Computed values of Poisson's ratio, shear modulus and volume per atom for crystals of space group P4/mmm that contain rhodium

Calculated values of Poisson's ratio, shear modulus and volume per atom are given below for 10 crystals of space group P4/mmm that contain rhodium. All were obtained with PET-OMat-S using UPET.

| crystal | Poisson's ratio | shear modulus (GPa) | volume per atom (Å³) |
|---|---|---|---|
| Co2RhRu | 0.216 | 120.6 | 12.290 |
| Al4CuRh5 | 0.282 | 95.9 | 13.432 |
| Ti2MnRh | 0.314 | 78.6 | 13.997 |
| Al8Co3Ni4Rh | 0.314 | 70.3 | 12.094 |
| In2Rh | 0.321 | 34.8 | 21.770 |
| Al2RhMo | 0.323 | 68.5 | 14.470 |
| Al4Ni3Rh | 0.333 | 61.9 | 12.457 |
| TiRh2W | 0.340 | 81.9 | 14.913 |
| Mn2GaRh | 0.351 | 46.0 | 14.232 |
| Ti3Rh2Mo | 0.366 | 52.2 | 15.228 |

The Poisson's ratio ranges from 0.216 for Co2RhRu to 0.366 for Ti3Rh2Mo. Crystals with a higher shear modulus tend to have a lower Poisson's ratio. An exception is formed by TiRh2W and In2Rh: the shear modulus of TiRh2W (81.9 GPa) is higher than that of In2Rh (34.8 GPa), yet its Poisson's ratio (0.340) is higher than that of In2Rh (0.321).